## Films that contain molybdenum: surface energy and mean nearest-neighbour distance

Calculated with PET-OMat-S in UPET: surface energy and mean nearest-neighbour distance for 19 films that contain molybdenum.

<table>
<tr><th>crystal</th><th>crystal structure</th><th>film</th><th>surface energy (J/m²)</th><th>mean nearest-neighbour distance (Å)</th></tr>
<tr><td>MoSi3C4(11-20)</td><td>P3m1</td><td>6.2 Å</td><td>2.2</td><td>1.84</td></tr>
<tr><td>WMoN(110)</td><td>P2/m</td><td>4.9 Å</td><td>1.8</td><td>2.00</td></tr>
<tr><td>Ti3Co2Mo(110)</td><td>Fmm2</td><td>4.3 Å</td><td>2.0</td><td>2.34</td></tr>
<tr><td>MoP(11-20)</td><td>WC type</td><td>11.3 Å</td><td>2.3</td><td>2.43</td></tr>
<tr><td>MnMo(010)</td><td>Cmmm</td><td>4.2 Å</td><td>2.6</td><td>2.48</td></tr>
<tr><td>ZrMoP2(010)</td><td>Imm2</td><td>6.8 Å</td><td>1.7</td><td>2.50</td></tr>
<tr><td>W5Mo2(110)</td><td>C2/m</td><td>4.3 Å</td><td>3.2</td><td>2.50</td></tr>
<tr><td>FeNiPtMo(110)</td><td>P4mm</td><td>7.6 Å</td><td>2.3</td><td>2.50</td></tr>
<tr><td>MoAs(110)</td><td>I4_1md</td><td>5.9 Å</td><td>1.5</td><td>2.53</td></tr>
<tr><td>W2MoSi4Ge2(010)</td><td>C2/m</td><td>4.6 Å</td><td>1.8</td><td>2.54</td></tr>
<tr><td>AgMo(010)</td><td>P2_1/m</td><td>8.2 Å</td><td>1.7</td><td>2.54</td></tr>
<tr><td>VMoGe4(010)</td><td>P2_1/m</td><td>3.4 Å</td><td>1.4</td><td>2.54</td></tr>
<tr><td>WMoSi2Ge2(110)</td><td>C2/m</td><td>6.0 Å</td><td>1.7</td><td>2.58</td></tr>
<tr><td>AlWMo(100)</td><td>I4mm</td><td>4.8 Å</td><td>2.8</td><td>2.59</td></tr>
<tr><td>AgMo4(010)</td><td>Fmmm</td><td>8.8 Å</td><td>2.1</td><td>2.63</td></tr>
<tr><td>MoGe2(101)</td><td>I4/mmm</td><td>12.4 Å</td><td>1.5</td><td>2.67</td></tr>
<tr><td>TiNb2Mo3(110)</td><td>P4/mmm</td><td>6.7 Å</td><td>2.3</td><td>2.71</td></tr>
<tr><td>NbMo(100)</td><td>Cmmm</td><td>12.8 Å</td><td>2.8</td><td>2.72</td></tr>
<tr><td>Ta2WMo2(010)</td><td>Fmmm</td><td>6.8 Å</td><td>2.7</td><td>2.72</td></tr>
</table>

No clear relation between surface energy and mean nearest-neighbour distance shows in this table.